Below are 12 crystals that contain zinc. The columns give their density and minimum direct gap. These values come from r2SCAN+D4 calculations in the unnamed plane-wave code. The mean atomic mass is listed for reference. It was not computed. It is fixed by the formula.

```
crystal      structure  density (g/cm³)  mean atomic mass (u)  minimum direct gap (eV)
Ca2ZnO3          P-3m1            4.405                  32.3                      4.0
Mg5ZnO6             R3            3.343                  23.6                      3.6
Mg2Zn3SeS4       I-4m2            3.546                  45.2                      3.0
SrZnO2            Pnma            5.637                  46.2                      2.8
Zn2AlInO5     P6_3/mmc            5.775                  39.2                      2.2
Zn2GaIn3O8        R-3m            6.645                  48.1                      2.1
ZnIn2O4         spinel            6.758                  51.3                      2.0
Mg3Zn2CdTe6       P31m            4.702                  90.1                      1.9
ZnTe               R3m            5.677                  96.5                      1.9
ZnCd2S3           Imm2            4.647                  64.4                      1.8
Zn3In2S6          P3m1            4.375                  56.2                      0.3
CaZn2Sb2         P-3m1            5.477                  82.9                      0.2
```

Which crystal has the largest minimum direct gap? It is Ca2ZnO3, at 4.0 eV. The smallest belongs to CaZn2Sb2, at 0.2 eV. Now compare mean atomic mass and minimum direct gap. Crystals with a higher mean atomic mass mostly have a smaller minimum direct gap. This is a tendency, not a strict rule. Here is a case that breaks the rule. Mg3Zn2CdTe6 has a mean atomic mass of 90.1 u, Zn3In2S6 one of 56.2 u. So the mean atomic mass is higher for Mg3Zn2CdTe6. Its minimum direct gap is 1.9 eV, though, and that is larger than 0.3 eV for Zn3In2S6. Look at the 6 crystals that contain oxygen. On average their minimum direct gap is 2.8 eV. For all the others it is 1.5 eV.

Keep in mind that not every crystal here has been made. Some exist only on paper, and the calculations cannot tell which.